Using r2SCAN in the unnamed code, we obtain the mean nearest-neighbour distance and surface energy of 9 films with (001) faces. The table below lists the results.

| crystal | crystal structure | film | mean nearest-neighbour distance (Å) | surface energy (J/m²) |
|---|---|---|---|---|
| Hf2Ta3(001) | C2/m | 11.6 Å | 2.78 | 2.3 |
| Li9BiSb2(001) | Immm | 6.9 Å | 2.73 | 0.6 |
| YS(001) | rock salt | 13.6 Å | 2.72 | 0.6 |
| ScAs(001) | rock salt | 16.2 Å | 2.71 | 0.7 |
| CrBr2(001) | rutile | 3.7 Å | 2.53 | 0.2 |
| SrSnO3(001) | Pnma | 8.6 Å | 2.11 | 1.4 |
| MgF2(001) | rutile | 13.8 Å | 1.94 | 1.2 |
| RbReO4(001) | I4_1/a | 6.5 Å | 1.92 | 0.2 |
| YC2(001) | I4/mmm | 6.1 Å | 1.64 | 1.1 |

Comparing the surface energy with the mean nearest-neighbour distance, we see no consistent pattern in this table. Hf2Ta3(001) has the largest mean nearest-neighbour distance in the table, 2.78 Å, and YC2(001) has the smallest, 1.64 Å.